The table lists 19 molybdenum-doped crystals together with their distance to the site's neighbours, maximum gap near the Fermi level and change in volume per atom, calculated with r2SCAN+rVV10 in the unnamed code.

| crystal | crystal structure | defect | mean distance to neighbours (Å) | max. gap near the Fermi level (eV) | change in volume (%) |
|---|---|---|---|---|---|
| LaAlO3 | R-3c | Mo-doped, cell of 40 atoms | 2.0469 | 2.43 | 3.0 |
| Al2GaInO6 | R3 | Mo-doped, cell of 40 atoms | 2.0908 | 2.50 | 2.9 |
| ZnO | wurtzite | Mo-doped, cell of 36 atoms | 1.9651 | 1.26 | 2.4 |
| SiC | P6_3mc | Mo-doped, cell of 48 atoms | 2.0258 | 0.93 | 1.6 |
| Cu2O | Pn-3m | Mo-doped, cell of 48 atoms | 2.0874 | 0.29 | 1.3 |
| ZnS | zinc blende | Mo-doped, cell of 32 atoms | 2.3441 | 2.01 | 0.5 |
| ZnTe | zinc blende | Mo-doped, cell of 32 atoms | 2.6385 | 1.00 | 0.3 |
| WS2 | R3m | Mo-doped, cell of 48 atoms | 2.4092 | 1.14 | 0.0 |
| In2O3 | R-3c | Mo-doped, cell of 40 atoms | 2.1294 | 1.99 | -0.3 |
| Y3TaO7 | Cmcm | Mo-doped, cell of 44 atoms | 1.9626 | 1.71 | -0.4 |
| CdSe | wurtzite | Mo-doped, cell of 36 atoms | 2.4818 | 1.32 | -0.5 |
| Sb2S3 | Pnma | Mo-doped, cell of 40 atoms | 2.4839 | 0.77 | -0.9 |
| CdSiP2 | I-42d | Mo-doped, cell of 40 atoms | 2.3599 | 0.77 | -0.9 |
| ZnSnP2 | I-42d | Mo-doped, cell of 40 atoms | 2.3707 | 0.80 | -0.9 |
| Cu2ZnSnS4 | I-4 | Mo-doped, cell of 40 atoms | 2.3195 | 0.62 | -1.0 |
| Cu2ZnSnSe4 | I-4 | Mo-doped, cell of 32 atoms | 2.4503 | 0.31 | -1.2 |
| GeBi2Te4 | R-3m | Mo-doped, cell of 28 atoms | 2.8681 | 0.62 | -1.5 |
| ZrS2 | CdI2 type | Mo-doped, cell of 27 atoms | 2.4827 | 0.54 | -2.1 |
| InSe | P6_3/mmc | Mo-doped, cell of 32 atoms | 2.7313 | 0.22 | -4.2 |

With respect to the maximum gap near the Fermi level, the extremes are Mo-doped Al2GaInO6 at 2.50 eV and Mo-doped InSe at 0.22 eV. A larger change in volume per atom goes, as a rule, with a larger maximum gap near the Fermi level. Of Mo-doped Cu2O and Mo-doped ZnSnP2, it is Mo-doped Cu2O that has the larger change in volume per atom (1.3 %, against -0.9 % for Mo-doped ZnSnP2). Its maximum gap near the Fermi level, however, is smaller: 0.29 eV against 0.80 eV. The mean maximum gap near the Fermi level is 1.70 eV over the 6 crystals that contain oxygen and 0.85 eV over the remaining ones.